We ran r2SCAN+rVV10 in VASP on 9 sheets that contain sulfur. What came out is the layer spacing and effective electron mass you see in the table.

```
crystal          form  layer spacing (Å)  electron mass (mₑ)
BiSbTe2S     2 layers            10.1101                0.10
GaInS2       3 layers             8.0287                0.21
SiSeS        3 layers             6.0551                0.26
Ge5Sn3Se4S4  2 layers            11.0433                0.32
WSeS         2 layers             6.4455                0.33
GeSn2Se3S3   2 layers             6.0979                0.35
SnSeS        3 layers             6.1183                0.35
SnS2         5 layers             5.9744                0.38
PtSnSe2S2    2 layers             5.7377                0.54
```

The layer spacing runs from 5.7377 Å for PtSnSe2S2 up to 11.0433 Å for Ge5Sn3Se4S4. The layer spacing and the effective electron mass mostly pull in opposite directions. The crystals with the larger layer spacing tend to have the smaller effective electron mass.

The trend isn't perfect. Compare Ge5Sn3Se4S4 with GaInS2. Layer spacing: 11.0433 Å and 8.0287 Å. Effective electron mass: 0.32 mₑ and 0.21 mₑ. So Ge5Sn3Se4S4 has the larger layer spacing, but its effective electron mass is larger. One more case is WSeS against SiSeS. The layer spacing goes 6.4455 Å for WSeS and 6.0551 Å for SiSeS. The effective electron mass goes 0.33 mₑ for WSeS and 0.26 mₑ for SiSeS. So WSeS has the larger layer spacing, but its effective electron mass is larger.